This memo collects calculated work function, band gap and mean nearest-neighbour distance for 7 films that contain mercury. The calculations were run with PBE in VASP.

```
crystal          crystal structure                    film  work function (eV)  band gap (eV)  mean nearest-neighbour distance (Å)
CdHg(11-20)                   R-3m                  14.2 Å               4.054            0.0                                 3.05
KHg2(110)                     Imma                   9.0 Å               2.782            0.0                                 3.30
ZnNi4HgSi2(110)                  –  8 Å, Zn at the surface               4.548            0.0                                 2.41
InHg3(100)                    Pmmn                   8.5 Å               4.099            0.0                                 3.31
ZnHgO2(110)                   Cmmm                  12.2 Å               5.677            0.0                                 2.03
HgSnPN(11-20)                 P3m1                   5.9 Å               4.889            0.0                                 2.18
ZnNi2Hg(110)                     –  8 Å, Hg at the surface               4.540            0.0                                 2.51
```

In most cases, a larger mean nearest-neighbour distance goes together with a smaller work function. Compare InHg3(100) and CdHg(11-20): the mean nearest-neighbour distance is larger for InHg3(100) (3.31 Å as opposed to 3.05 Å), yet the work function of InHg3(100) is larger, at 4.099 eV against 4.054 eV. The mean nearest-neighbour distance of KHg2(110) (3.30 Å) is close to that of InHg3(100) (3.31 Å), but the work function is clearly different, at 2.782 eV against 4.099 eV. At the upper end of the mean nearest-neighbour distance values is InHg3(100), with 3.31 Å. At the lower end is ZnHgO2(110), with 2.03 Å.